The maximum shift of a host atom and outward shift of the neighbours of point defects in crystals that contain tungsten

This table covers 8 point defects in crystals that contain tungsten. The maximum shift of a host atom and outward shift of the neighbours shown for each were computed with PET-OMat-S, and the runs were done in UPET 0.3.1.

\begin{tabular}{lrrrr}
\hline
crystal & crystal structure & defect & max. shift of a host atom (Å) & mean outward shift of neighbours (Å) \\
\hline
TaWMo2N4 & P2/m & W-on-Mo antisite (site 1 of 2), cell of 32 atoms & 0.013 & -0.011 \\
TaWMo & P3m1 & Mo-on-Ta antisite, cell of 27 atoms & 0.035 & -0.024 \\
WMoO6 & P4/n & Mo-on-W antisite, cell of 32 atoms & 0.039 & -0.024 \\
AlRuW & P3m1 & W-on-Ru antisite, cell of 27 atoms & 0.049 & 0.024 \\
WN & wurtzite & W vacancy, cell of 35 atoms & 0.099 & 0.066 \\
WSeS & – & S-on-W antisite, sheet, cell of 36 atoms & 0.131 & 0.066 \\
UWB4 & Cmmm & B vacancy (site 1 of 3), cell of 23 atoms & 0.195 & 0.115 \\
MgZnW2O8 & P2 & W vacancy (site 1 of 2), cell of 23 atoms & 0.315 & 0.219 \\
\hline
\end{tabular}

On the whole, a larger outward shift of the neighbours goes with a larger maximum shift of a host atom, but not in every case. One exception is the W-on-Mo antisite in TaWMo2N4, with an outward shift of the neighbours of -0.011 Å and a maximum shift of a host atom of 0.013 Å, compared with the Mo-on-W antisite in WMoO6, with an outward shift of the neighbours of -0.024 Å and a maximum shift of a host atom of 0.039 Å. Its outward shift of the neighbours is larger, but its maximum shift of a host atom is smaller. The 3 crystals that contain molybdenum have a mean maximum shift of a host atom of 0.029 Å, and the others one of 0.158 Å.